## Overview of the calculated work function, surface energy and density of states near the Fermi level of films with (001) faces

Calculations with r2SCAN, carried out in GPAW, provided the work function, surface energy and density of states near the Fermi level of the 12 films with (001) faces given in the table.

| crystal | crystal structure | film | work function (eV) | surface energy (J/m²) | DOS within 0.2 eV of the Fermi level (states/eV per atom) |
|---|---|---|---|---|---|
| CrMoSi2(001) | P2_1 | 9.4 Å | 3.97 | 2.257 | 0.657 |
| Zr2N(001) | rutile | 4.9 Å | 3.36 | 2.282 | 0.908 |
| TaW3Si8(001) | C2/m | 4.0 Å | 4.49 | 2.399 | 0.780 |
| YS(001) | rock salt | 10.9 Å | 2.35 | 0.716 | 0.487 |
| TiTa2C3(001) | Immm | 4.7 Å | 4.14 | 4.097 | 0.645 |
| TaNiB2(001) | Pnma | 12.2 Å | 4.87 | 3.131 | 0.452 |
| Ti2NbWO8(001) | Immm | 10.2 Å | 4.04 | 0.837 | 0.631 |
| Zr2Cu(001) | I4/mmm | 5.5 Å | 3.73 | 2.190 | 1.885 |
| Ti2AlCu(001) | P2_1/m | 7.5 Å | 4.12 | 2.564 | 1.591 |
| Ti2VN3(001) | I4/mmm | 12.5 Å | 3.02 | 1.157 | 0.509 |
| Pd4S(001) | P-42_1c | 11.1 Å | 4.68 | 1.343 | 0.539 |
| ZrTi2N3(001) | Immm | 4.6 Å | 3.40 | 3.171 | 0.490 |

The density of states near the Fermi level ranges from 0.452 states/eV per atom for TaNiB2(001) to 1.885 states/eV per atom for Zr2Cu(001). The surface energy does not follow the density of states near the Fermi level in any clear way for these crystals. Comparable values of the density of states near the Fermi level are obtained for YS(001) and ZrTi2N3(001) (0.487 states/eV per atom and 0.490 states/eV per atom). Their surface energies, however, are clearly different: 0.716 J/m² for YS(001) and 3.171 J/m² for ZrTi2N3(001).